The volume per atom and transverse speed of sound given here for 10 crystals that contain fluorine are calculated values (r2SCAN+rVV10, VASP 6.6.1).

| crystal | volume per atom (Å³) | transverse speed of sound (km/s) |
|---|---|---|
| KMgF3 (cubic perovskite) | 12.35 | 4.13 |
| KNiF3 (cubic perovskite) | 12.68 | 3.37 |
| BaGaO2F (P4/mmm) | 12.78 | 3.65 |
| KCoF3 (cubic perovskite) | 12.96 | 2.47 |
| CdF2 (fluorite) | 12.99 | 2.37 |
| HgF2 (fluorite) | 14.18 | 1.50 |
| LaOF (half-Heusler) | 15.60 | 2.98 |
| SrF2 (fluorite) | 16.03 | 2.87 |
| KCdF3 (cubic perovskite) | 16.80 | 2.44 |
| PbF2 (fluorite) | 17.06 | 1.76 |

For most pairs of crystals in the table, the one with the larger volume per atom has the lower transverse speed of sound. Although the volume per atom of SrF2 (16.03 Å³) is larger than that of CdF2 (12.99 Å³), the transverse speed of sound of SrF2 (2.87 km/s) is higher than that of CdF2 (2.37 km/s).

Likewise, the volume per atom of KCdF3 (16.80 Å³) is larger than that of HgF2 (14.18 Å³), while the transverse speed of sound of KCdF3 (2.44 km/s) is higher than that of HgF2 (1.50 km/s). Of the crystals in the table, PbF2 has the largest volume per atom (17.06 Å³) and KMgF3 the smallest volume per atom (12.35 Å³).